**Crystals that contain bismuth: band gaps**

Calculated values (PBE+D3, Quantum ESPRESSO) of the band gaps for 12 crystals that contain bismuth follow. All calculations use structures relaxed earlier with r2SCAN+D3(BJ). Unlike the other columns, the mean atomic mass needs no calculation beyond the formula.

| crystal | structure | band gap (eV) | mean atomic mass (u) |
|---|---|---|---|
| Zn3Bi2S2Cl8 | C2/m | 2.7 | 64.12 |
| Bi2Te2Se | R-3m | 0.3 | 150.43 |
| Bi2Sb4Te9 | P-3m1 | 0.2 | 136.89 |
| CuBiSCl2 | Cmcm | 0.6 | 75.10 |
| Bi2Se3 | R-3m | 0.3 | 130.97 |
| Cd3Bi2S2Cl8 | C2/m | 2.7 | 73.53 |
| BiSbTeSe2 | R3m | 0.5 | 123.26 |
| AgBiSCl2 | Cmcm | 1.1 | 83.96 |
| Mg3Bi2S2Cl8 | C2/m | 2.0 | 55.91 |
| LiBiSCl2 | Cmcm | 2.4 | 63.78 |
| Hg3Bi2S2Cl8 | C2/m | 3.0 | 91.16 |
| Bi4SeS | P-3m1 | 0.0 | 157.83 |

Mean atomic mass and band gap tend to move in opposite directions in this table. Hg3Bi2S2Cl8 and Mg3Bi2S2Cl8 do not fit. The mean atomic mass is higher for Hg3Bi2S2Cl8 (91.16 u against 55.91 u), while the band gap of Hg3Bi2S2Cl8 is larger (3.0 eV against 2.0 eV). The 7 crystals that contain chlorine have a mean band gap of 2.1 eV, the others one of 0.3 eV.